### Exercise: density, minimum direct gap, maximum zone-centre phonon frequency without LO shift and formation energy for a set of crystals that contain selenium

We calculated the density, minimum direct gap, maximum zone-centre phonon frequency without LO shift and formation energy for 9 crystals that contain selenium with PBEsol in VASP 6.6.1. The results are given in the table.

| crystal | density (g/cm³) | minimum direct gap (eV) | max. phonon at Γ, no LO shift (cm⁻¹) | formation energy (eV/atom) |
|---|---|---|---|---|
| Zn2BeSe2S (P3m1) | 4.7 | 1.877 | 528 | −0.7025 |
| Zn2BeSe3 (I-4m2) | 5.1 | 1.913 | 509 | −0.6866 |
| OsSe2 (Pnnm) | 10.5 | 0.800 | 309 | −0.2272 |
| CdPb2SeS2 (P-3m1) | 7.6 | 0.656 | 238 | −0.5185 |
| Rb5NaSe3 (P-62m) | 3.2 | 1.076 | 235 | −0.9060 |
| Pb5SeS4 (R-3m) | 7.9 | 0.181 | 231 | −0.5488 |
| TeSe5 (P1) | 5.7 | 0.252 | 205 | −0.0032 |
| Pb3SeS2 (Immm) | 8.0 | 0.170 | 204 | −0.5424 |
| Rb2Se (antifluorite) | 3.3 | 2.166 | 100 | −1.0573 |

Crystals with a higher formation energy mostly had a higher density as well, though the tendency was not strict. This did not hold for TeSe5 and Pb3SeS2. Although the formation energy was higher for TeSe5 (−0.0032 eV/atom) than for Pb3SeS2 (−0.5424 eV/atom), the density of TeSe5 (5.7 g/cm³) was lower than that of Pb3SeS2 (8.0 g/cm³). Of all entries, OsSe2 had the highest density (10.5 g/cm³) and Rb5NaSe3 the lowest density (3.2 g/cm³).